This table holds the calculated lattice parameter a and formation energy of 17 crystals of space group P3m1 that contain tellurium. The calculations were done in VASP 6.6.1 at the rev-vdW-DF2 level. The mean atomic mass is taken from the formula of each crystal rather than from the calculations.

```
crystal       a (Å)  formation energy (eV/atom)  mean atomic mass (u)
HfPd4Te5Se5  3.8928                     -0.3943                109.14
CdGeSb2Te5   4.3200                     -0.1556                118.51
AuSn2SbTe5   4.3666                     -0.1415                132.68
TiWTeSe3     3.4478                     -0.6532                 99.37
VMo3Te7S     3.4944                     -0.3347                105.34
WGeTe2S2     3.4469                     -0.1776                 95.96
HfWTe4       3.7340                     -0.2932                145.46
NbWTeSe3     3.4354                     -0.5778                106.88
GaInTe2      4.2277                     -0.2914                109.94
Y2AlAuTe5    4.2477                     -0.7745                115.53
Re3WTe5Se3   3.5147                      0.0576                134.78
TiWMo2Te8    3.5720                     -0.2829                120.37
TiTaTe3Se    3.6434                     -0.5654                115.10
TaMoTeS3     3.3356                     -0.9007                 83.45
GaGeSb3Te7   4.2455                     -0.1268                116.74
TiSnTe4      3.9594                     -0.3594                112.83
TiWTe3S      3.4801                     -0.4656                107.76
```

On the whole, a larger lattice parameter a tends to come with a higher mean atomic mass. This does not hold for GaInTe2 and Re3WTe5Se3. The lattice parameter a of GaInTe2 is larger (4.2277 Å against 3.5147 Å), but its mean atomic mass of 109.94 u is lower than the 134.78 u of Re3WTe5Se3. The 3 crystals that contain antimony have a mean lattice parameter a of 4.3107 Å, while the others average 3.6737 Å.